Point defects in crystals that contain titanium: defect formation energy and gap between filled and empty levels

The values in the table come from PBEsol calculations in VASP 6.6.1 and give the defect formation energy and gap between filled and empty levels of 9 point defects in crystals that contain titanium.

| crystal | crystal structure | defect | defect formation energy (eV) | gap between filled and empty levels (eV) |
|---|---|---|---|---|
| PbTiO3 | P4mm | Pb-on-Ti antisite, +2% biaxial strain in the (001) plane, cell of 40 atoms | 7.516 | 1.8 |
| Hf2TiSnO8 | Immm | O vacancy (next to 2 Hf and 1 Sn), cell of 23 atoms | 4.711 | 1.0 |
| Zr2HfTiO8 | P-42m | Ti interstitial, cell of 25 atoms | 1.182 | 0.7 |
| ZrHfTi2O8 | Pm | O vacancy (site 1 of 8), cell of 23 atoms | 5.030 | 0.2 |
| TiPtSi | Pnma | Si vacancy, cell of 23 atoms | 3.209 | 0.0 |
| La2Ti2O7 | Cmc2_1 | O vacancy (site 1 of 7), cell of 43 atoms | 5.397 | 0.0 |
| TiCoSb | half-Heusler | Ti vacancy, cell of 23 atoms | 4.048 | 0.0 |
| TiCdAsP | R3m | Ti vacancy, +1% biaxial strain in the (0001) plane, cell of 31 atoms | 2.182 | 0.0 |
| BaSr2Ti3O9 | P-3m1 | O vacancy (site 2 of 2), cell of 29 atoms | 5.286 | 0.0 |

The table shows no clear relation between the defect formation energy and the gap between filled and empty levels. The Pb-on-Ti antisite in PbTiO3 has the highest defect formation energy in the table, 7.516 eV, and the Ti interstitial in Zr2HfTiO8 has the lowest, 1.182 eV.

Each defect is neutral, and its energy counts the atoms it adds or removes against the pure elements.